**Crystals that contain molybdenum and their calculated densities of states near the Fermi level**

For 10 crystals that contain molybdenum, the densities of states near the Fermi level given here were obtained from r2SCAN calculations carried out with VASP. Each structure entered these calculations after a prior relaxation with PBEsol. Unlike the other columns, the mean atomic mass is derived from the formula rather than calculated.

| crystal | structure | DOS within 0.2 eV of the Fermi level (states/eV per atom) | mean atomic mass (u) |
|---|---|---|---|
| AlMoSi | P3_212 | 0.49 | 50.3 |
| ZrMoN2 | Pmm2 | 0.09 | 53.8 |
| Ni3Mo | Pmmn | 0.73 | 68.0 |
| TaMoSi3Ge | Amm2 | 0.25 | 72.3 |
| CoNi2Mo2 | I4mm | 0.81 | 73.6 |
| Al2Mo5 | R-3m | 0.60 | 76.2 |
| RuMoGe2 | P2_1 | 0.61 | 85.6 |
| RhMo2 | fluorite | 1.01 | 98.3 |
| NbWMo | Fmm2 | 0.45 | 124.2 |
| Ta2WMo2 | I4mm | 0.48 | 147.5 |

At one end of the range stands RhMo2, whose density of states near the Fermi level of 1.01 states/eV per atom is the highest in the table, and at the other end ZrMoN2, with 0.09 states/eV per atom. No evident connection between the density of states near the Fermi level and the mean atomic mass emerges from these data.